Crystals that contain nitrogen: minimum optical phonon frequency, elastic constant C11, elastic constant C13 and bulk modulus

The table below lists minimum optical phonon frequency, elastic constant C11, elastic constant C13 and bulk modulus for 12 crystals that contain nitrogen, calculated with MACE-MPA-0 in MACE.

| crystal | min. optical phonon at Γ (cm⁻¹) | C11 (GPa) | C13 (GPa) | bulk modulus (GPa) |
|---|---|---|---|---|
| AlGa2N3 (I-4m2) | 163.94 | 329 | 125.8 | 161 |
| Y2ScN3 (P-3m1) | 127.13 | 347 | 81.8 | 174 |
| HfNb5N6 (P-31m) | 121.02 | 559 | 250.2 | 362 |
| HfNb3N4 (P-6m2) | 109.27 | 580 | 239.0 | 339 |
| Zr2TiVN4 (P4mm) | 104.67 | 396 | 138.4 | 230 |
| ScIn2N3 (P-3m1) | 91.65 | 311 | 77.6 | 163 |
| KTiCuN2 (P-4m2) | 81.16 | 159 | 28.3 | 74 |
| ZrCr4N5 (R-3m) | 74.70 | 320 | 129.8 | 188 |
| ZrHf2Nb3N6 (P3m1) | 59.03 | 408 | 241.6 | 284 |
| Ta3V3N4 (P4mm) | 56.29 | 475 | 169.2 | 265 |
| CrWN (P4/nmm) | 54.68 | 461 | 150.9 | 236 |
| InAlN2 (P4/mmm) | −212.48 | 396 | 159.1 | 217 |

The elastic constant C11 of HfNb3N4 is the highest in the set (580 GPa), and that of KTiCuN2 is the lowest (159 GPa). Crystals with a higher bulk modulus tend to have a higher elastic constant C11 as well, though not without exceptions.

Compare HfNb5N6 with HfNb3N4: bulk modulus 362 GPa against 339 GPa, so HfNb5N6 has the higher bulk modulus. Its elastic constant C11, 559 GPa, is still lower than the 580 GPa of HfNb3N4. For the 3 entries that contain niobium, the average elastic constant C11 comes to 516 GPa, and for the remainder to 355 GPa.

In this table an imaginary frequency is listed as a negative number. Any such entry shows that the structure, as given, is not stable.